## The transverse speed of sound and lattice parameter c of crystals of space group P2_1/m

For 10 crystals of space group P2_1/m, the table shows the transverse speed of sound and lattice parameter c. These were obtained from PBE calculations in the unnamed code.

```
crystal       transverse speed of sound (km/s)   c (Å)
Y2Si2O7                                    3.9   7.406
NiPd2IrGe2                                 1.9   7.436
HfTi2N3                                    4.4   7.540
BeAl2O4                                    4.8   7.581
BeAlGaO4                                   4.0   7.727
Ni3PdSi4                                   3.4   7.846
Y2O3                                       2.7   9.317
Ba2Cd2BiAsF2                               1.7   9.820
Sb2Te2Se                                   1.3  10.866
Sb2Te2S                                    1.2  10.989
```

The transverse speed of sound of BeAl2O4 is 4.8 km/s, the highest in the table. The transverse speed of sound of Sb2Te2S is 1.2 km/s, the lowest. As a tendency, the transverse speed of sound is lower in crystals whose lattice parameter c is larger. This does not hold for every pair. BeAl2O4 does not fit the pattern when set beside Y2Si2O7. Its lattice parameter c is larger (7.581 Å against 7.406 Å). Its transverse speed of sound is higher (4.8 km/s against 3.9 km/s). BeAlGaO4 is another exception. Its lattice parameter c is larger than that of NiPd2IrGe2, at 7.727 Å against 7.436 Å. Yet its transverse speed of sound is higher, at 4.0 km/s against 1.9 km/s. Among the crystals, 4 contain oxygen. Their mean transverse speed of sound is 3.9 km/s, against 2.3 km/s for the rest.